Calculated minimum direct gaps of crystals of space group Pmm2

In this example, 6 crystals of space group Pmm2 are compared. Their minimum direct gaps were calculated with HSE03, using VASP 6.6.1. For the relaxation of the crystal structures, which was done before these calculations, r2SCAN had been used. Unlike the other values, the mean atomic mass is not a calculated result. It is taken from the formula.

| crystal | minimum direct gap (eV) | mean atomic mass (u) |
|---|---|---|
| InCuSeS | 0.73 | 72.3 |
| GaBAsP | 0.93 | 46.6 |
| GaCuSeS | 1.09 | 61.1 |
| SrCaAsI | 1.53 | 82.4 |
| AlCuSeS | 2.04 | 50.4 |
| Ba2HfTiO6 | 3.89 | 59.7 |

For Ba2HfTiO6, the minimum direct gap is largest in the table, at 3.89 eV. For InCuSeS, it is smallest, at 0.73 eV. No clear relation between minimum direct gap and mean atomic mass can be seen in this table. A single element is replaced by the next one down its group in the series AlCuSeS 2.04 eV, GaCuSeS 1.09 eV, InCuSeS 0.73 eV. At each step, the minimum direct gap falls.